## Films that contain sulfur: surface energy and electron affinity

The table lists surface energy and electron affinity for 14 films that contain sulfur, calculated with PBE in Quantum ESPRESSO 7.5.

```
crystal	crystal structure	film	surface energy (J/m²)	electron affinity (eV)
AuPS4(100)	I-4	6.6 Å	-0.24	5.1
SbAsTe2S(010)	C2/m	8.1 Å	0.12	3.9
SnPb4SeS4(100)	I4mm	4.3 Å	0.16	3.2
Zn4TeSe2S(11-20)	P3m1	8.2 Å	0.19	3.7
ZnCdSeS(11-20)	P3m1	6.1 Å	0.22	4.0
CdPbSeS(11-20)	P3m1	8.1 Å	0.22	4.0
ZnCd2Te2S(010)	Cm	6.6 Å	0.25	3.9
Pb6SeS5(110)	P2/m	7.4 Å	0.32	4.1
Zn2SeS(11-20)	R3m	7.9 Å	0.33	3.8
Na2Bi2TeS3(010)	Cm	10.4 Å	0.43	3.8
KBiS2(11-20)	R-3m	6.2 Å	0.51	3.4
PdPtS2(100)	P2/m	21.4 Å	0.56	5.4
Y2Se2S(11-20)	P-6m2	8.8 Å	0.60	3.3
NiPt3S4(110)	Pmmm	12.0 Å	0.61	5.2
```

No clear link between the surface energy and the electron affinity appears here. The electron affinity is largest for PdPtS2(100), at 5.4 eV, and smallest for SnPb4SeS4(100), at 3.2 eV. Y2Se2S(11-20) and NiPt3S4(110) have nearly the same surface energy (0.60 J/m² and 0.61 J/m²) but clearly different electron affinity (3.3 eV and 5.2 eV).